Calculated volume per atom and lattice parameter c of 8 crystals of space group P6_3/mcm that contain germanium are given below. Method: PBEsol. Program: VASP. Unlike the other columns, the mean atomic mass needs no calculation. The formula gives it.

| crystal | volume per atom (Å³) | c (Å) | mean atomic mass (u) |
|---|---|---|---|
| La5Ge3 | 29.10 | 6.76 | 114 |
| Sc5Ge3 | 19.57 | 5.82 | 55 |
| Zr5Ge3 | 19.31 | 5.55 | 84 |
| Zr3Ti2Ge3 | 17.66 | 5.34 | 73 |
| Hf3Ti2Ge3 | 17.17 | 5.28 | 106 |
| Ti2Nb3Ge3 | 15.91 | 5.13 | 74 |
| Ti5Ge3 | 15.67 | 5.15 | 57 |
| Ti2V3Ge3 | 14.61 | 5.05 | 58 |

The volume per atom and the lattice parameter c tend to rise together in this table. A crystal with a larger volume per atom will most often have a larger lattice parameter c. A few may break the pattern. The trend does not hold for every pair. Compare Ti2Nb3Ge3 with Ti5Ge3. The volume per atom of Ti2Nb3Ge3 is 15.91 Å³, that of Ti5Ge3 is 15.67 Å³. But the lattice parameter c of Ti2Nb3Ge3 is smaller, at 5.13 Å against 5.15 Å. Which crystal has the largest volume per atom? It is La5Ge3, at 29.10 Å³. The smallest belongs to Ti2V3Ge3, at 14.61 Å³. Now group the crystals. Take the 5 that contain titanium. Their volume per atom averages 16.20 Å³. For the rest, the average is 22.66 Å³.